Density of states near the Fermi level, work function and maximum atomic spin moment of films with (10-10) faces that contain nickel

The table below lists the density of states near the Fermi level, work function and maximum atomic spin moment of 10 films with (10-10) faces that contain nickel, all calculated with PBE in VASP.

| crystal | crystal structure | film | DOS within 0.2 eV of the Fermi level (states/eV per atom) | work function (eV) | max. spin moment of an atom (μB) |
|---|---|---|---|---|---|
| Ni3Au(10-10) | – | 9 Å, Au at the surface | 1.6 | 5.222 | 0.7 |
| NiPt(10-10) | R-3m | 3.9 Å | 1.8 | 5.217 | 1.0 |
| NiPd5(10-10) | P-3m1 | 4.8 Å | 1.8 | 5.075 | 0.9 |
| NiCu3Pt2(10-10) | P-3m1 | 7.0 Å | 0.8 | 5.035 | 0.4 |
| Ni3Cu(10-10) | – | 9 Å, Cu at the surface | 1.6 | 4.884 | 0.6 |
| Ni2Pd(10-10) | CdI2 type | 4.6 Å | 1.8 | 4.808 | 0.9 |
| Fe4Ni3Ru2(10-10) | – | 10 Å, Ru at the surface | 1.3 | 4.762 | 2.6 |
| MnNiTe2(10-10) | P-3m1 | 14.1 Å | 0.6 | 4.708 | 3.8 |
| FeNi(10-10) | R-3m | 4.4 Å | 1.2 | 4.565 | 2.9 |
| Fe2Ni(10-10) | – | 10 Å, Fe at the surface | 1.1 | 4.198 | 2.9 |

MnNiTe2(10-10) tops the list for maximum atomic spin moment with 3.8 μB, while NiCu3Pt2(10-10) comes last with 0.4 μB. Where the maximum atomic spin moment is larger, the work function is mostly smaller. Not every pair fits. With a maximum atomic spin moment of 1.0 μB, NiPt(10-10) is ahead of Ni3Cu(10-10) at 0.6 μB, but its work function of 5.217 eV is larger than the 4.884 eV of Ni3Cu(10-10). The 3 crystals that contain iron have a mean maximum atomic spin moment of 2.8 μB, the others one of 1.2 μB.